All values below are calculated results, not measurements: volume per atom and minimum direct gap of 18 crystals that contain zinc, obtained with WC using GPAW 26.7.0.

| crystal | volume per atom (Å³) | minimum direct gap (eV) |
|---|---|---|
| ZnAl2S4 (spinel) | 17.76 | 2.393 |
| ZnAl4CdO8 (F-43m) | 10.07 | 3.176 |
| ZnS (wurtzite) | 19.22 | 2.127 |
| MgZnO2 (Pmn2_1) | 11.84 | 1.784 |
| Mg3Zn3Se2S4 (P3m1) | 21.94 | 1.674 |
| ZnCd2SeS2 (I-4m2) | 23.74 | 0.912 |
| SrZn2As2 (P-3m1) | 21.88 | 0.295 |
| ZnBeSe2 (R3m) | 19.64 | 2.204 |
| ZnCdHgTe3 (Imm2) | 31.97 | 0.250 |
| Zn2TeSe (P3m1) | 25.07 | 0.464 |
| Sr2ZnN2 (I4/mmm) | 18.58 | 0.795 |
| ZnCdSeS (P3m1) | 23.49 | 1.094 |
| MgZnO2 (P3m1) | 11.85 | 1.700 |
| ZnCdSe2 (P-4m2) | 25.06 | 0.699 |
| Sc4ZnCdO8 (F-43m) | 12.30 | 3.031 |
| ZnGaInTe4 (I-4) | 30.84 | 0.939 |
| Zn2SeS (P-4m2) | 20.73 | 1.524 |
| ZnTe (P6_422) | 25.04 | 0.457 |

Sorting by volume per atom roughly reverses the order by minimum direct gap, with a larger volume per atom usually meaning a smaller minimum direct gap. The tendency breaks for ZnGaInTe4 and SrZn2As2. Although the volume per atom of ZnGaInTe4 (30.84 Å³) is larger than that of SrZn2As2 (21.88 Å³), the minimum direct gap of ZnGaInTe4 (0.939 eV) is larger than that of SrZn2As2 (0.295 eV). Volume per atom ranges from 10.07 Å³ for ZnAl4CdO8 to 31.97 Å³ for ZnCdHgTe3.